# Table of ionisation energy and band gap for films with (100) faces

The ionisation energy and band gap in the following table are calculated values. They were obtained with HSE06@PBE in GPAW for 10 films with (100) faces. Before these calculations, the structures had been relaxed with another method, PBE.

| crystal | crystal structure | film | ionisation energy (eV) | band gap (eV) |
|---|---|---|---|---|
| HfO2(100) | P4_2/mnm | 7.3 Å | 8.8 | 5.61 |
| Ta2O5(100) | Cmmm | 9.7 Å | 7.3 | 4.11 |
| SnCO4(100) | I-4 | 4.8 Å | 9.2 | 3.70 |
| GaAlN2(100) | – | 10 Å, Al at the surface | 6.8 | 3.59 |
| AlGaTeO6(100) | P-42_1m | 6.9 Å | 9.1 | 2.76 |
| Cd3Te2S(100) | I-4m2 | 9.1 Å | 5.8 | 1.82 |
| GaInN2(100) | Pmn2_1 | 10.2 Å | 6.2 | 1.64 |
| MgBe2Pb2S5(100) | C2/m | 12.9 Å | 5.8 | 1.43 |
| AlGa2SbAs2(100) | I-4m2 | 8.4 Å | 5.1 | 1.40 |
| AlIn2As3(100) | I-4m2 | 6.4 Å | 5.4 | 0.93 |

The band gap ranges from 0.93 eV for AlIn2As3(100) to 5.61 eV for HfO2(100). In most cases, the crystals whose band gap is larger are also those whose ionisation energy is higher. HfO2(100) and SnCO4(100) go against this tendency. The band gap is 5.61 eV for HfO2(100) and 3.70 eV for SnCO4(100), so it is larger for HfO2(100), but the ionisation energy of HfO2(100) is lower: 8.8 eV compared with 9.2 eV. On average, the band gap is 4.04 eV for the 4 crystals that contain oxygen. For the remaining crystals it is 1.80 eV.